For 7 crystals of three elements, the density of states near the Fermi level, net spin moment per atom and degree of spin polarisation near the Fermi level were calculated with PW91 in FLEUR MaX-R8.1. The results are listed in the table below. Structural relaxation preceded the calculations and was done with PBE. The mean atomic masses are determined by the formulas, not by the calculations.

<table>
<tr><th>crystal</th><th>structure</th><th>DOS within 0.2 eV of the Fermi level (states/eV per atom)</th><th>net moment per atom (μB)</th><th>degree of spin polarisation (%)</th><th>mean atomic mass (u)</th></tr>
<tr><td>FeCoB</td><td>Fmmm</td><td>0.8</td><td>0.97</td><td>24</td><td>41.86</td></tr>
<tr><td>AlCo2Cu</td><td>P3m1</td><td>0.9</td><td>0.75</td><td>57</td><td>52.10</td></tr>
<tr><td>Co2Ni3Cu2</td><td>R3m</td><td>1.0</td><td>0.72</td><td>65</td><td>60.15</td></tr>
<tr><td>CrW3N4</td><td>R-3m</td><td>0.4</td><td>0.37</td><td>14</td><td>82.44</td></tr>
<tr><td>InCoNi</td><td>P6_3/mmc</td><td>1.2</td><td>0.32</td><td>47</td><td>77.48</td></tr>
<tr><td>HfAl3Co4</td><td>Im-3m</td><td>0.5</td><td>0.11</td><td>42</td><td>61.90</td></tr>
<tr><td>CeLuSn6</td><td>P4/mmm</td><td>1.0</td><td>0.10</td><td>37</td><td>128.42</td></tr>
</table>

There is a general tendency for the mean atomic mass to be lower where the net spin moment per atom is larger. Compare CrW3N4 (net spin moment per atom 0.37 μB, mean atomic mass 82.44 u) with HfAl3Co4 (net spin moment per atom 0.11 μB, mean atomic mass 61.90 u). The net spin moment per atom is larger for CrW3N4, but the mean atomic mass is higher, contrary to the tendency.